Using GPAW 26.7.0 with r2SCAN, I calculated the mean nearest-neighbour distance, formation energy and maximum zone-centre phonon frequency without LO shift of 12 crystals of space group P4/mmm, and these are the values.

```
crystal    mean nearest-neighbour distance (Å)  formation energy (eV/atom)  max. phonon at Γ, no LO shift (cm⁻¹)
Li2IBr                                   2.882                       -1.64                                   257
K2PdCl4                                  2.580                       -1.62                                   320
ZrHfC2                                   2.339                       -1.10                                   572
Al2Rh                                    2.543                       -0.75                                   362
TaNbC2                                   2.235                       -0.72                                   599
Na2Mg3P2S                                2.622                       -0.71                                   410
NbAlRu2                                  2.661                       -0.65                                   377
CdSnS2                                   2.806                       -0.54                                   193
NaBi                                     3.393                       -0.38                                   160
TiCo2Ir                                  2.591                       -0.34                                   267
TaCo2Ir                                  2.629                       -0.30                                   245
ZnNi                                     2.486                       -0.24                                   260
```

Crystals with a higher maximum zone-centre phonon frequency without LO shift mostly have a smaller mean nearest-neighbour distance. This does not hold for Na2Mg3P2S and ZnNi. With 410 cm⁻¹ against 260 cm⁻¹, Na2Mg3P2S has the higher maximum zone-centre phonon frequency without LO shift, yet its mean nearest-neighbour distance is larger: 2.622 Å against 2.486 Å. The highest maximum zone-centre phonon frequency without LO shift I found is that of TaNbC2 (599 cm⁻¹). The lowest maximum zone-centre phonon frequency without LO shift is that of NaBi (160 cm⁻¹).